### Table of volume per atom and density for crystals that contain sulfur

Here we compare 12 crystals that contain sulfur. We calculate their volume per atom and density with PBEsol, using GPAW 26.7.0. The column of mean atomic mass needs no calculation. We read it off the formula.

| crystal | structure | mean atomic mass (u) | volume per atom (Å³) | density (g/cm³) |
|---|---|---|---|---|
| RbNaS | P4/nmm | 47 | 27.130 | 2.9 |
| LiYS2 | R-3m | 40 | 19.621 | 3.4 |
| Mg4GaInAg2S8 | Amm2 | 47 | 22.493 | 3.5 |
| MgZnSeS | I2_12_12_1 | 50 | 22.469 | 3.7 |
| GeSeS | Pc | 61 | 25.089 | 4.1 |
| InS | wurtzite | 73 | 26.674 | 4.6 |
| Fe2GeS4 | spinel | 45 | 15.903 | 4.7 |
| SnS2 | Pa-3 | 61 | 20.777 | 4.9 |
| Ge2Sn2TeSeS2 | Pm | 82 | 24.309 | 5.6 |
| ZnCd3S4 | Cmmm | 66 | 18.866 | 5.8 |
| PbSnS2 | Cm | 98 | 24.562 | 6.6 |
| PbSnS2 | P4/nmm | 98 | 24.531 | 6.6 |

Crystals with a higher density mostly have a higher mean atomic mass as well. The tendency fails for Fe2GeS4 against MgZnSeS: the density of Fe2GeS4 is higher (4.7 g/cm³ versus 3.7 g/cm³), and still its mean atomic mass is lower (45 u versus 50 u).

We see that MgZnSeS is less dense than Fe2GeS4 despite its heavier atoms. Each atom of MgZnSeS takes up 22.469 Å³, while each atom of Fe2GeS4 takes up 15.903 Å³. Because density is mass per atom divided by volume per atom, the larger volume decides the outcome. Splitting the table, we find a mean density of 5.9 g/cm³ among the 4 crystals that contain tin and 4.1 g/cm³ among the remaining ones.

Whether all of these crystals can be made remains open, since calculations of this kind do not settle it. Some exist only on paper.